All entries in the table come from PBEsol calculations in Quantum ESPRESSO 7.5 and give the minimum optical phonon frequency, Debye temperature and Grüneisen parameter of 9 crystals that contain sulfur.

```
crystal,min. optical phonon at Γ (cm⁻¹),elastic Debye temperature (K),Grüneisen parameter at 300 K
RuS2 (Pa-3),179.13,620.74,1.5
OsS2 (Pnnm),129.40,495.66,1.5
ZnBeS2 (R3m),109.48,468.92,0.9
MgZnS2 (P-4m2),99.64,339.37,0.6
SiS2 (P3_221),58.27,322.59,0.7
HfS2 (Fd-3m),49.79,265.06,0.7
K2S (antifluorite),128.72,241.99,1.3
MgHgS2 (P-4m2),51.13,210.90,0.3
CdHgS2 (R3m),30.39,185.91,0.4
```

Crystals with a larger Grüneisen parameter tend to have a higher minimum optical phonon frequency as well. Compared with MgZnS2, HfS2 has a larger Grüneisen parameter (0.7 versus 0.6) and yet a lower minimum optical phonon frequency (49.79 cm⁻¹ versus 99.64 cm⁻¹).